## Crystals of space group P3m1 that contain palladium: density of states near the Fermi level and Fermi velocity

Here you will find calculated values of the density of states near the Fermi level and Fermi velocity for 7 crystals of space group P3m1 that contain palladium. The calculations were done with PBE in SIESTA. The geometries were not relaxed with the method used for the values here, but with PBEsol. The column with the mean atomic mass is derived from the formula of each crystal rather than calculated.

```
crystal   mean atomic mass (u)  DOS within 0.2 eV of the Fermi level (states/eV per atom)  mean Fermi velocity (×10⁵ m/s)
InAuPdSn                 134.2                                                        0.5                            8.22
InAgAuPd                 131.5                                                        0.3                            8.90
InAuPdGe                 122.7                                                        0.4                            8.59
InCuAuPd                 120.4                                                        0.3                            8.53
PdTeSe                   104.3                                                        0.4                            6.42
CoNi2Pd                   70.7                                                        1.4                            2.45
Fe2CoPd                   69.3                                                        1.0                            2.46
```

Crystals with a higher Fermi velocity mostly have a lower density of states near the Fermi level, though not in every case. Not every pair follows the trend. InAuPdSn, whose Fermi velocity is higher than that of PdTeSe (8.22 ×10⁵ m/s versus 6.42 ×10⁵ m/s), has a density of states near the Fermi level of 0.5 states/eV per atom, which is higher than the 0.4 states/eV per atom found for PdTeSe. The mean Fermi velocity is 8.56 ×10⁵ m/s for the 4 crystals that contain indium and 3.78 ×10⁵ m/s for all the others.